# Volume per atom and band gap of crystals that contain oxygen

Calculations with RPBE in the unnamed plane-wave code were carried out for 6 crystals that contain oxygen, and the resulting volume per atom and band gap are collected in the table.

\begin{tabular}{lrr}
\hline
crystal & volume per atom (Å³) & band gap (eV) \\
\hline
Ag2O (Pn-3m) & 19.6 & 0.0 \\
SrO (rock salt) & 18.2 & 3.5 \\
BaZrO3 (cubic perovskite) & 15.5 & 3.3 \\
ZnO (wurtzite) & 12.8 & 0.8 \\
MgO (rock salt) & 9.9 & 4.3 \\
SiO2 (rutile) & 8.2 & 4.8 \\
\hline
\end{tabular}

Of all entries, SiO2 has the largest band gap, at 4.8 eV, while Ag2O has the smallest band gap, at 0.0 eV. A larger band gap mostly goes together with a smaller volume per atom in this table. An exception is found for SrO and ZnO: SrO has the larger band gap of the two (3.5 eV against 0.8 eV), yet its volume per atom is larger (18.2 Å³ against 12.8 Å³). Measured band gaps are usually larger than those obtained with RPBE.